This table brings together 9 crystals of space group P6_3/mmc that contain tungsten and reports their density and volume per atom, which we compute with MACE-MPA-0 in MACE. The formula alone determines the mean atomic mass, so this column is not a calculated result.

| crystal | density (g/cm³) | mean atomic mass (u) | volume per atom (Å³) |
|---|---|---|---|
| Ir3W | 21.52 | 190.12 | 14.7 |
| Rh3W | 14.20 | 123.14 | 14.4 |
| AlW4C3 | 14.13 | 99.80 | 11.7 |
| Co2W | 13.90 | 100.57 | 12.0 |
| Co3W | 12.93 | 90.16 | 11.6 |
| WMoN2 | 12.88 | 76.95 | 9.9 |
| AlW2C | 12.75 | 101.67 | 13.2 |
| VWN2 | 11.62 | 65.70 | 9.4 |
| MgWN2 | 9.77 | 59.04 | 10.0 |

Of all entries, Ir3W shows the highest density (21.52 g/cm³), while MgWN2 shows the lowest (9.77 g/cm³). A higher density usually goes with a higher mean atomic mass, although the trend is not strict.

Compare AlW4C3 with AlW2C: the density of AlW4C3, 14.13 g/cm³, exceeds that of AlW2C, 12.75 g/cm³, yet the mean atomic mass of AlW4C3, 99.80 u, is lower than the 101.67 u of AlW2C. Although its atoms are heavier, AlW2C is less dense than AlW4C3. The reason is the volume per atom, which is 13.2 Å³ for AlW2C and 11.7 Å³ for AlW4C3. Down one group of the periodic table, with only one element changing, the density rises at each step: Co3W 12.93 g/cm³, Rh3W 14.20 g/cm³, Ir3W 21.52 g/cm³. A mean density of 11.42 g/cm³ characterizes the 3 crystals that contain nitrogen, while the remaining crystals average 14.90 g/cm³.